Calculated band gaps of crystals of space group P4/mmm that contain fluorine

For 16 crystals of space group P4/mmm that contain fluorine, we calculated the band gaps with PBE, using FLEUR MaX-R8.1. The results are collected in the table below. The crystal structures had been relaxed with PBEsol before these calculations. The mean atomic mass listed alongside is simply derived from each formula. These results say nothing about whether every crystal here can be made. Some are known only from calculations.

```json
[
  {"crystal": "RbKMg2F6", "mean atomic mass (u)": 29, "band gap (eV)": 7.342},
  {"crystal": "BaSrF4", "mean atomic mass (u)": 50, "band gap (eV)": 6.616},
  {"crystal": "K2AlF5", "mean atomic mass (u)": 25, "band gap (eV)": 6.557},
  {"crystal": "RbLiMgF4", "mean atomic mass (u)": 28, "band gap (eV)": 5.647},
  {"crystal": "RbMg2TlF6", "mean atomic mass (u)": 45, "band gap (eV)": 4.821},
  {"crystal": "YHF2", "mean atomic mass (u)": 32, "band gap (eV)": 4.078},
  {"crystal": "BaPbF4", "mean atomic mass (u)": 70, "band gap (eV)": 4.054},
  {"crystal": "CdPbF4", "mean atomic mass (u)": 66, "band gap (eV)": 3.007},
  {"crystal": "YH2F", "mean atomic mass (u)": 27, "band gap (eV)": 2.507},
  {"crystal": "ScAgF4", "mean atomic mass (u)": 38, "band gap (eV)": 2.410},
  {"crystal": "Tl2BrF", "mean atomic mass (u)": 127, "band gap (eV)": 1.328},
  {"crystal": "Ag4Cl3F", "mean atomic mass (u)": 70, "band gap (eV)": 0.647},
  {"crystal": "Ag2ClF", "mean atomic mass (u)": 68, "band gap (eV)": 0.178},
  {"crystal": "TaSF2", "mean atomic mass (u)": 63, "band gap (eV)": 0.000},
  {"crystal": "Pb2SbF", "mean atomic mass (u)": 139, "band gap (eV)": 0.000},
  {"crystal": "Ba2SbF", "mean atomic mass (u)": 104, "band gap (eV)": 0.000}
]
```

- The 3 crystals that contain magnesium have a mean band gap of 5.937 eV, compared with 2.414 eV for the rest.
- As a rule, though not a strict one, the band gap decreases as the mean atomic mass increases.
- One departure concerns BaSrF4 and YH2F. With 50 u, BaSrF4 has a higher mean atomic mass than YH2F with 27 u, but its band gap is larger: 6.616 eV compared with 2.507 eV.